The table below covers 9 crystals that contain iron. The elastic constant C11, volume per atom and elastic constant C44 in it were calculated with MACE-MPA-0, using MACE.

\begin{tabular}{lrrr}
\hline
crystal & C11 (GPa) & volume per atom (Å³) & C44 (GPa) \\
\hline
Cr2FeSnC (P4/mmm) & 265.66 & 12.1 & 85 \\
TiMnFe4 (P-6m2) & 237.79 & 12.2 & 73 \\
FeSi3 (Fm-3m) & 111.61 & 12.2 & 68 \\
FeNi2Ir (Heusler) & 159.05 & 12.5 & 111 \\
V7Fe (I4/mmm) & 303.84 & 12.9 & 55 \\
LiGa4Fe6 (R-3m) & 191.91 & 13.4 & 38 \\
CaTaFe4 (F-43m) & 188.31 & 14.6 & 56 \\
FePt2Mo (P4/mmm) & 444.66 & 14.8 & 140 \\
InFeAgPd (F-43m) & 112.27 & 16.8 & 59 \\
\hline
\end{tabular}

For volume per atom, the two ends are InFeAgPd at 16.8 Å³ and Cr2FeSnC at 12.1 Å³. Knowing the volume per atom of a crystal in this table doesn't really tell you much about its elastic constant C44.